Crystals of space group P-4m2: calculated density of states near the Fermi level, maximum atomic spin moment and degree of spin polarisation near the Fermi level

We calculated the density of states near the Fermi level, maximum atomic spin moment and degree of spin polarisation near the Fermi level of 7 crystals of space group P-4m2 with RPBE in SIESTA. The results are collected in the table below. Before these calculations, the structures had been relaxed with PBE, which is a different method. Unlike the other columns, the mean atomic mass is fixed by the formula and needs no calculation.

```
crystal	DOS within 0.2 eV of the Fermi level (states/eV per atom)	max. spin moment of an atom (μB)	degree of spin polarisation (%)	mean atomic mass (u)
FeCoNi3Pt3	1.148	3.1	72.0	109.51
Fe2CuAuAs2	0.918	2.5	53.8	87.01
FeNi3PdPt3	0.933	3.1	46.3	115.45
FeNi3CuPt3	0.826	3.1	40.5	110.09
MnFeNi3Pt3	0.609	3.8	32.9	109.01
VFeNi3Pt3	0.826	3.2	9.4	108.51
Mn2CuAuAs2	0.416	3.7	4.3	86.71
```

FeCoNi3Pt3 has the highest density of states near the Fermi level, 1.148 states/eV per atom. Mn2CuAuAs2 has the lowest, 0.416 states/eV per atom. The table shows a tendency for the density of states near the Fermi level to increase with the degree of spin polarisation near the Fermi level. Some crystals do not fit this tendency. Compare Fe2CuAuAs2 and FeNi3PdPt3. Fe2CuAuAs2 has the higher degree of spin polarisation near the Fermi level, 53.8 % against 46.3 %. Its density of states near the Fermi level, however, is lower: 0.918 states/eV per atom against 0.933 states/eV per atom.